Crystals of the CsCl type: lattice parameter a, density and Fermi velocity

What follows is a table of lattice parameter a, density and Fermi velocity for 11 crystals of the CsCl type, computed with SCAN in GPAW 26.7.0. Unlike the other columns, the mean atomic mass follows from the formula alone.

| crystal | a (Å) | mean atomic mass (u) | density (g/cm³) | mean Fermi velocity (×10⁵ m/s) |
|---|---|---|---|---|
| CaCd | 3.789 | 76 | 4.7 | 8.2 |
| MgAg | 3.282 | 66 | 6.2 | 13.3 |
| MgPd | 3.136 | 65 | 7.0 | 8.0 |
| ScRu | 3.190 | 73 | 7.5 | 6.0 |
| FeCo | 2.837 | 57 | 8.3 | 6.0 |
| GaCo | 2.838 | 64 | 9.3 | 2.6 |
| FePd | 3.032 | 81 | 9.7 | 3.5 |
| YAu | 3.561 | 143 | 10.5 | 7.3 |
| LiAu | 3.076 | 102 | 11.6 | 11.8 |
| AlIr | 2.969 | 110 | 13.9 | 4.7 |
| FePt | 3.029 | 125 | 15.0 | 3.8 |

Mostly, the crystals with a higher Fermi velocity also show a larger lattice parameter a. An exception shows up with FeCo, whose Fermi velocity of 6.0 ×10⁵ m/s is higher than that of FePd (3.5 ×10⁵ m/s). Its lattice parameter a, 2.837 Å, is nonetheless smaller than the 3.032 Å of FePd. One more exception concerns LiAu and YAu. The Fermi velocity is 11.8 ×10⁵ m/s for LiAu and 7.3 ×10⁵ m/s for YAu, so the Fermi velocity of LiAu is higher. Even so, LiAu ends up with a lattice parameter a of 3.076 Å, which is smaller than the 3.561 Å of YAu.